The 14 point defects in crystals that contain indium in the following table are characterised by their maximum shift of a host atom and outward shift of the neighbours, each value being the result of a calculation with SevenNet-0 in SevenNet.

```
crystal       crystal structure                                                                                       defect  max. shift of a host atom (Å)  mean outward shift of neighbours (Å)
GaInSbP                    Pmm2                  Ga-on-P antisite, −1.6% biaxial strain in the (001) plane, cell of 32 atoms                          0.177                                  0.07
AlGaInSb3                  Imm2                   Sb-on-In antisite, +2% biaxial strain in the (100) plane, cell of 30 atoms                          0.082                                  0.07
GaIn3N4                    P3m1                                                    N vacancy (site 1 of 4), cell of 31 atoms                          0.118                                 −0.11
ZnIn2O4                  spinel                                                          Zn-on-In antisite, cell of 28 atoms                          0.069                                 −0.03
AlIn5Sb2P4                 P3m1                                            Al-on-Sb antisite (site 2 of 2), cell of 36 atoms                          0.167                                 −0.15
Lu3InN4                    C2/m                                          N vacancy (next to 2 In and 4 Lu), cell of 31 atoms                          0.194                                  0.04
InBi2SbTe4S2                  –                      Bi-on-S antisite (next to 3 Bi, 2 In and 1 Sb), sheet, cell of 20 atoms                          0.250                                  0.14
ScInCu2O4                 P-3m1                                                    O vacancy (site 1 of 2), cell of 31 atoms                          0.265                                 −0.27
In4AsP3                     R3m                                             In-on-P antisite (site 1 of 3), cell of 32 atoms                          0.249                                  0.16
GaInP2                    P-4m2                                                           P-on-In antisite, cell of 32 atoms                          0.213                                 −0.21
AlIn4P5                      Cm                                                   In vacancy (site 1 of 4), cell of 29 atoms                          0.403                                 −0.37
Sc4In3N7                    R3m                                            Sc-on-In antisite (site 3 of 3), cell of 42 atoms                          0.052                                 −0.04
GaInN2                     P3m1  N vacancy (next to 1 Ga and 3 In), +1% biaxial strain in the (0001) plane, cell of 35 atoms                          0.198                                 −0.11
AlGa4In3P8                   Pm                                            Ga-on-In antisite (site 2 of 3), cell of 32 atoms                          0.151                                 −0.12
```

The maximum shifts of a host atom range from 0.052 Å for the Sc-on-In antisite in Sc4In3N7 up to 0.403 Å for the In vacancy in AlIn4P5. The outward shift of the neighbours and the maximum shift of a host atom of these crystals do not appear to be related in any clear way.